The table lists the volume per atom and Fermi velocity of 7 crystals of space group P3m1 that contain oxygen, calculated with r2SCAN in the unnamed code.

```
crystal  volume per atom (Å³)  mean Fermi velocity (×10⁵ m/s)
In2CO                    16.5                             4.3
NbVCO                    10.1                             3.4
AlWCO                    11.6                             3.2
CdGeCO                   15.3                             3.1
HfMoCO                   11.4                             2.3
SrGeCO                   19.1                             2.0
CdCuO2                   13.6                             1.7
```

The volume per atom does not vary in any consistent way with the Fermi velocity among these crystals. SrGeCO has the largest volume per atom in the table, 19.1 Å³. The smallest value, 10.1 Å³, belongs to NbVCO.